**Results for elemental crystals: bulk modulus and density of states at the Fermi level**

For 16 elemental crystals, we calculated bulk modulus and density of states at the Fermi level with PBE as implemented in VASP, and the results are collected below.

\begin{tabular}{lrrr}
\hline
crystal & structure & bulk modulus (GPa) & DOS at the Fermi level (states/eV per atom) \\
\hline
Sn & diamond & 36 & 0.08 \\
Sn & P6\_3/mmc & 36 & 0.04 \\
Pb & fcc & 40 & 0.53 \\
Te & Pm-3m & 50 & 0.57 \\
Bi & bcc & 52 & 0.69 \\
Al & hcp & 76 & 0.42 \\
Al & I4/mmm & 78 & 0.46 \\
Al & fcc & 78 & 0.42 \\
Ag & fcc & 91 & 0.28 \\
Cu & fcc & 139 & 0.31 \\
Pd & fcc & 168 & 2.58 \\
Ni & fcc & 195 & 1.72 \\
Pt & fcc & 250 & 2.08 \\
Mo & bcc & 261 & 0.62 \\
Mn & fcc & 283 & 1.53 \\
Ru & fcc & 309 & 1.11 \\
\hline
\end{tabular}

The bulk modulus and the density of states at the Fermi level move in the same direction for most of these crystals, with a higher bulk modulus generally meaning a higher density of states at the Fermi level. Look at Ag and Pb to see that the rule is not strict: Ag has a higher bulk modulus (91 GPa against 40 GPa), but a lower density of states at the Fermi level (0.28 states/eV per atom against 0.53 states/eV per atom). The same thing happens with Cu and Te. Here Cu has the higher bulk modulus, 139 GPa against 50 GPa, yet its density of states at the Fermi level is lower: 0.31 states/eV per atom for Cu and 0.57 states/eV per atom for Te.